Using GPAW 26.7.0 and the PBEsol method, we computed the electron affinity, mean nearest-neighbour distance and ionisation energy for 9 single layers that contain sulfur, and the table gathers them in one place.

| crystal | electron affinity (eV) | mean nearest-neighbour distance (Å) | ionisation energy (eV) |
|---|---|---|---|
| Bi2Sb2Te5S | 4.45 | 2.958 | 5.1 |
| Bi4Sb2Te4S5 | 4.89 | 2.774 | 5.4 |
| ZrHf2SeS5 | 5.22 | 2.547 | 6.0 |
| Zr3Se4S2 | 5.26 | 2.600 | 5.8 |
| Zr4TeSeS6 | 5.26 | 2.572 | 5.5 |
| Zr2Hf2TeSe3S4 | 5.31 | 2.593 | 5.3 |
| Zr2SeS3 | 5.36 | 2.562 | 6.0 |
| ZrTiSnS6 | 5.63 | 2.458 | 6.3 |
| Ge5SnSe8S4 | 5.63 | 2.481 | 5.7 |

On the whole, the mean nearest-neighbour distance and the electron affinity move in opposite directions: where the mean nearest-neighbour distance is larger, the electron affinity is usually smaller. The tendency does not hold everywhere. Compared with ZrHf2SeS5, Zr2Hf2TeSe3S4 has a larger mean nearest-neighbour distance (2.593 Å against 2.547 Å) but a larger electron affinity (5.31 eV against 5.22 eV). The mean nearest-neighbour distance ranges from 2.458 Å for ZrTiSnS6 up to 2.958 Å for Bi2Sb2Te5S.